Here are the calculated density of states near the Fermi level and distance to the site's neighbours of 12 point defects in crystals that contain nitrogen. Method: r2SCAN+D3(BJ)-ATM, run in the unnamed plane-wave code.

\begin{tabular}{lrrrr}
\hline
crystal & crystal structure & defect & DOS within 0.4 eV of the Fermi level (states/eV per atom) & mean distance to neighbours (Å) \\
\hline
Hf4Ti3N7 & R-3m & 14.3\% O & 0.380 & 2.2639 \\
Sc5PN4 & R-3m & C-doped, cell of 40 atoms & 0.142 & 2.2599 \\
In3AsPN & P3m1 & Ge-doped, cell of 54 atoms & 0.100 & 2.5625 \\
Hf4CN2 & I-4m2 & Sn-doped, cell of 35 atoms & 0.397 & 2.4525 \\
Ti2CN & C2/m & 12.5\% O & 0.316 & 2.2014 \\
W6MoN7 & P-6m2 & 14.3\% Cl & 0.466 & 2.6874 \\
Hf3MoN4 & Pmn2\_1 & 8.33\% Nb & 0.330 & 2.2451 \\
HfTi4N5 & R-3m & 20\% S & 0.478 & 2.5619 \\
TaW2Mo2N5 & P3m1 & C-doped, cell of 40 atoms & 0.435 & 2.1698 \\
WMoN2 & P3m1 & C-doped, cell of 32 atoms & 0.332 & 2.1597 \\
Ti2N & I4\_1/amd & 25\% V & 0.526 & 1.9922 \\
Zr3HfNb2N6 & P-6m2 & 16.7\% Sn & 0.315 & 2.7887 \\
\hline
\end{tabular}

In this set, the distance to the site's neighbours does not follow the density of states near the Fermi level in any clear way. In density of states near the Fermi level, Ge-doped In3AsPN sits at the bottom with 0.100 states/eV per atom. Ti2N with 25% V sits at the top with 0.526 states/eV per atom. The 4 crystals that contain titanium have a mean density of states near the Fermi level of 0.425 states/eV per atom. For the others, the mean is 0.315 states/eV per atom.